### Density and minimum optical phonon frequency for a set of crystals of space group R3m that contain bromine

The table below lists the density and minimum optical phonon frequency of 16 crystals of space group R3m that contain bromine, as calculated with PET-OMat-S in UPET.

```
crystal	density (g/cm³)	min. optical phonon at Γ (cm⁻¹)
Mg2AsBr	2.82	42
Na2MoBr3Cl3	2.90	-53
K2MoBr3Cl3	3.09	-33
Li2IBr	3.12	33
KYBr2Cl2	3.15	45
NaYBr2Cl2	3.30	46
Y2MgP2Br2	3.46	44
CsYBr2Cl2	3.55	26
Cs2MoBr3Cl3	3.66	29
Y2ZnP2Br2	3.93	32
Cu3Ag2BrCl4	4.57	18
CuAgBr2	5.13	24
Cu2IBr	5.41	29
CrCuAsBr	5.43	27
NiAgAsBr	6.62	46
Au2IBr	7.59	-38
```

For this set of crystals, knowing the density gives little indication of the minimum optical phonon frequency. A mean density of 5.44 g/cm³ is found for the 3 entries that contain silver, compared with 3.95 g/cm³ for the rest of the table.

The phonon frequencies are listed in the table. By convention, an imaginary frequency is given as a negative number, and any such frequency shows that the structure is unstable in this form. The calculations do not show that every one of these crystals can be produced, and a number of them are purely hypothetical.